Density of states near the Fermi level, distance to the site's neighbours and change in volume per atom computed for a set of point defects in crystals that contain copper

The table lists density of states near the Fermi level, distance to the site's neighbours and change in volume per atom for 11 point defects in crystals that contain copper, calculated with LDA in GPAW.

| crystal | crystal structure | defect | DOS within 0.4 eV of the Fermi level (states/eV per atom) | mean distance to neighbours (Å) | change in volume (%) |
|---|---|---|---|---|---|
| YCu4Pt | F-43m | Ag-doped, cell of 24 atoms | 0.48 | 2.51 | 1.8 |
| NaCu4S4 | P-3m1 | 25% Cl | 0.63 | 2.57 | 8.1 |
| Al2Cu | I4/mcm | 25% Li | 0.29 | 2.89 | -1.0 |
| Ga2Cu | P4/mmm | Li-doped, cell of 24 atoms | 0.25 | 2.62 | 0.2 |
| Cu2TeSe | P3m1 | 16.7% Cl | 0.40 | 2.59 | 1.9 |
| Al4CuRu | P4/mmm | 12.5% Zn | 0.35 | 2.73 | -0.7 |
| AlCu | C2/m | 20% Ga | 0.21 | 2.65 | 0.2 |
| Ga4CuRu | Pmmm | Pt-doped, cell of 24 atoms | 0.35 | 2.59 | 0.1 |
| CuS2 | Pa-3 | Br-doped, cell of 24 atoms | 0.47 | 2.33 | 1.9 |
| Cu2AuBi3 | P-3m1 | 25% Li | 0.43 | 2.82 | 0.8 |
| Cu | fcc | 12.5% V | 0.67 | 2.53 | 4.2 |

As a rule, though not without exceptions, the change in volume per atom is smaller for crystals whose distance to the site's neighbours is larger. The comparison of Cu2AuBi3 with 25% Li with Pt-doped Ga4CuRu runs against the tendency: the distance to the site's neighbours of Cu2AuBi3 with 25% Li is larger (2.82 Å against 2.59 Å), whereas its change in volume per atom is larger (0.8 % against 0.1 %). The same kind of deviation appears for NaCu4S4 with 25% Cl and Br-doped CuS2. With 2.57 Å, NaCu4S4 with 25% Cl has the larger distance to the site's neighbours of the two (against 2.33 Å for Br-doped CuS2), and yet its change in volume per atom of 8.1 % is larger than the value of 1.9 % for Br-doped CuS2. The 3 crystals that contain aluminium have a mean distance to the site's neighbours of 2.76 Å, compared with 2.57 Å for the others.